The table below gives the electron affinity and minimum direct gap of 19 films that contain sulfur, calculated with SCAN in VASP 6.6.1. Note on method: the structures were relaxed with r2SCAN ahead of, and independently of, the calculations reported here.

```json
[
  {"crystal": "KYS2(11-20)", "crystal structure": "R-3m", "film": "4.1 Å", "electron affinity (eV)": 2.05, "minimum direct gap (eV)": 3.526},
  {"crystal": "RbKS3(100)", "crystal structure": "Cmc2_1", "film": "14.7 Å", "electron affinity (eV)": 3.12, "minimum direct gap (eV)": 1.698},
  {"crystal": "ZrHfS4(100)", "crystal structure": "I-4m2", "film": "5.1 Å", "electron affinity (eV)": 4.92, "minimum direct gap (eV)": 1.895},
  {"crystal": "Ag2SO4(010)", "crystal structure": "Fddd", "film": "14.2 Å", "electron affinity (eV)": 4.81, "minimum direct gap (eV)": 1.801},
  {"crystal": "Cd2HgTe2S(010)", "crystal structure": "Imm2", "film": "4.5 Å", "electron affinity (eV)": 3.78, "minimum direct gap (eV)": 1.590},
  {"crystal": "Li2SO4(100)", "crystal structure": "P2_1/c", "film": "8.1 Å", "electron affinity (eV)": 0.88, "minimum direct gap (eV)": 6.646},
  {"crystal": "YbS(001)", "crystal structure": "rock salt", "film": "8.5 Å", "electron affinity (eV)": 2.64, "minimum direct gap (eV)": 2.523},
  {"crystal": "InAgS2(010)", "crystal structure": "Pna2_1", "film": "4.1 Å", "electron affinity (eV)": 3.88, "minimum direct gap (eV)": 2.529},
  {"crystal": "SrS(110)", "crystal structure": "rock salt", "film": "8.5 Å", "electron affinity (eV)": 1.64, "minimum direct gap (eV)": 2.715},
  {"crystal": "ZnS(10-10)", "crystal structure": "wurtzite", "film": "13.1 Å", "electron affinity (eV)": 3.49, "minimum direct gap (eV)": 2.747},
  {"crystal": "Cd2HgS3(11-20)", "crystal structure": "P3m1", "film": "8.3 Å", "electron affinity (eV)": 4.52, "minimum direct gap (eV)": 1.577},
  {"crystal": "ZrSeS(110)", "crystal structure": "Imma", "film": "10.7 Å", "electron affinity (eV)": 5.16, "minimum direct gap (eV)": 0.880},
  {"crystal": "CdS(110)", "crystal structure": "zinc blende", "film": "12.4 Å", "electron affinity (eV)": 4.42, "minimum direct gap (eV)": 1.857},
  {"crystal": "ZnPbSeS(10-10)", "crystal structure": "P6_3mc", "film": "10.2 Å", "electron affinity (eV)": 4.13, "minimum direct gap (eV)": 1.484},
  {"crystal": "TlS(101)", "crystal structure": "I4/mcm", "film": "10.2 Å", "electron affinity (eV)": 3.70, "minimum direct gap (eV)": 1.468},
  {"crystal": "CdHgS2(11-20)", "crystal structure": "R3m", "film": "4.1 Å", "electron affinity (eV)": 4.13, "minimum direct gap (eV)": 1.863},
  {"crystal": "AgGaS2(110)", "crystal structure": "I-42d", "film": "8.2 Å", "electron affinity (eV)": 4.13, "minimum direct gap (eV)": 2.168},
  {"crystal": "Zn2TeS(11-20)", "crystal structure": "R3m", "film": "6.1 Å", "electron affinity (eV)": 3.58, "minimum direct gap (eV)": 2.272},
  {"crystal": "CuInS2(110)", "crystal structure": "I-42d", "film": "7.8 Å", "electron affinity (eV)": 4.30, "minimum direct gap (eV)": 0.941}
]
```

In terms of minimum direct gap, Li2SO4(100) (6.646 eV) and ZrSeS(110) (0.880 eV) mark the two ends of the range. Taken as a whole, the table suggests that a smaller electron affinity usually accompanies a larger minimum direct gap. ZrHfS4(100) and TlS(101) illustrate an exception: the minimum direct gap of ZrHfS4(100) (1.895 eV) is larger than that of TlS(101) (1.468 eV), but the electron affinity of ZrHfS4(100) (4.92 eV) is larger than that of TlS(101) (3.70 eV). InAgS2(010) and RbKS3(100) also run against the tendency, in that the larger minimum direct gap belongs to InAgS2(010) (2.529 eV, against 1.698 eV for RbKS3(100)), while the electron affinity of InAgS2(010), 3.88 eV, is larger than the 3.12 eV found for RbKS3(100). Comparing SrS(110) with ZnS(10-10) shows that similar minimum direct gaps (2.715 eV, 2.747 eV) can coexist with quite different electron affinities (1.64 eV, 3.49 eV).